This entry lists 16 crystals that contain tin together with their minimum direct gaps, which I obtained from HSE06 calculations in VASP 6.6.1. Before these calculations I relaxed the structures with r2SCAN. Unlike the other columns, the mean atomic mass needs no calculation, since the formula fixes it.

| crystal | minimum direct gap (eV) | mean atomic mass (u) |
|---|---|---|
| ZnSn4S5 (I4/mmm) | 1.133 | 70.05 |
| MgSnP2 (R3m) | 0.441 | 51.24 |
| SiGeSn2 (P2_1/m) | 0.520 | 84.53 |
| HfSnS4 (P-4m2) | 2.024 | 70.91 |
| GeSnO4 (Pnc2) | 3.249 | 42.56 |
| Si5Sn (Imm2) | 1.145 | 43.19 |
| TiPtSn2Se8 (C2/m) | 0.594 | 92.68 |
| Ge4SnC (P2_1) | 1.028 | 70.21 |
| ZrTiSn2O6 (Fm-3m) | 2.693 | 47.25 |
| SnF3 (Fm-3m) | 4.680 | 43.93 |
| SnO2 (P6_222) | 3.742 | 50.24 |
| MoSnS4 (I-4) | 0.356 | 57.15 |
| MgSnPbSe3 (P3m1) | 0.684 | 97.85 |
| Si3Ge3SnC (Cm) | 0.695 | 54.11 |
| Si3Sn3N8 (Pm) | 2.902 | 39.46 |
| TiGe2SnO6 (Fm-3m) | 3.130 | 40.78 |

The largest minimum direct gap here belongs to SnF3, at 4.680 eV. At the other end is MoSnS4, with 0.356 eV. There is a tendency for the minimum direct gap to be smaller in crystals whose mean atomic mass is higher, but it does not hold for every pair. HfSnS4 does not fit this: its mean atomic mass is higher than that of MgSnP2 (70.91 u against 51.24 u), yet its minimum direct gap is larger (2.024 eV against 0.441 eV). The 4 crystals that contain oxygen have a mean minimum direct gap of 3.204 eV, the others one of 1.350 eV. MgSnP2 and SnO2 have nearly the same mean atomic mass (51.24 u and 50.24 u), but clearly different values of minimum direct gap: 0.441 eV and 3.742 eV.